This table holds calculated band gaps of 8 crystals of space group Fm-3m that contain oxygen. Method: AM05, program: Quantum ESPRESSO 7.5. The crystal structures were relaxed beforehand with r2SCAN. The mean atomic mass is not a calculated result. It follows from the formula.

```
crystal    mean atomic mass (u)  band gap (eV)
Sr2FeSnO6                 44.58          0.000
HfNbPb2O6                 78.18          0.000
Sr2HfFeO6                 50.56          0.000
La2ScInO6                 53.36          2.478
La2ScGaO6                 48.85          3.037
La2ScAlO6                 44.58          3.122
Ca2ZrHfO6                 44.59          3.449
BaSrHf2O6                 67.79          3.698
```

Between the mean atomic mass and the band gap of these crystals no clear connection appears. Going down the group, the band gap decreases at every step: La2ScAlO6 3.122 eV, La2ScGaO6 3.037 eV, La2ScInO6 2.478 eV. 3 crystals here contain lanthanum. Their band gap averages 2.879 eV, against 1.429 eV for the others. For Sr2FeSnO6 and Ca2ZrHfO6 the mean atomic mass is close, 44.58 u and 44.59 u, while the band gap is clearly apart, 0.000 eV and 3.449 eV.

As usual for AM05, the calculated band gaps are likely smaller than measured values.